# Maximum zone-centre phonon frequency without LO shift, elastic constant C44, longitudinal speed of sound and mean nearest-neighbour distance of crystals that contain titanium

For 10 crystals that contain titanium, the maximum zone-centre phonon frequency without LO shift, elastic constant C44, longitudinal speed of sound and mean nearest-neighbour distance were computed at the EAM level in LAMMPS 22 Jul 2025 and are listed here.

| crystal | structure | max. phonon at Γ, no LO shift (cm⁻¹) | C44 (GPa) | longitudinal speed of sound (km/s) | mean nearest-neighbour distance (Å) |
|---|---|---|---|---|---|
| TiMo3 | P4/mmm | 266 | 106.4 | 6.39 | 2.74 |
| TiMo2 | I4/mmm | 273 | 103.5 | 6.32 | 2.75 |
| TiNi | CsCl type | 267 | 92.6 | 5.47 | 2.64 |
| TiCuW | P4/nmm | 260 | 91.0 | 4.77 | 2.67 |
| TiCu4W | F-43m | 386 | 77.9 | 4.88 | 2.55 |
| TiAgPt2 | P4/mmm | 252 | 65.3 | 4.10 | 2.81 |
| TiTaMo | P3m1 | 264 | 55.2 | 5.01 | 2.77 |
| TiAg3 | P4/mmm | 224 | 45.5 | 4.01 | 2.89 |
| Zr2TiAl | P4/mmm | 245 | 39.1 | 4.76 | 3.04 |
| Ti2Al2Cu | R3m | 277 | 23.5 | 5.31 | 2.78 |

The mean nearest-neighbour distance was largest for Zr2TiAl (3.04 Å) and smallest for TiCu4W (2.55 Å). Crystals with a higher maximum zone-centre phonon frequency without LO shift mostly had a smaller mean nearest-neighbour distance, though not in every case. The trend did not hold for Ti2Al2Cu and TiCuW: Ti2Al2Cu had the higher maximum zone-centre phonon frequency without LO shift (277 cm⁻¹, against 260 cm⁻¹ for TiCuW), but its mean nearest-neighbour distance, 2.78 Å, was larger than that of TiCuW, 2.67 Å.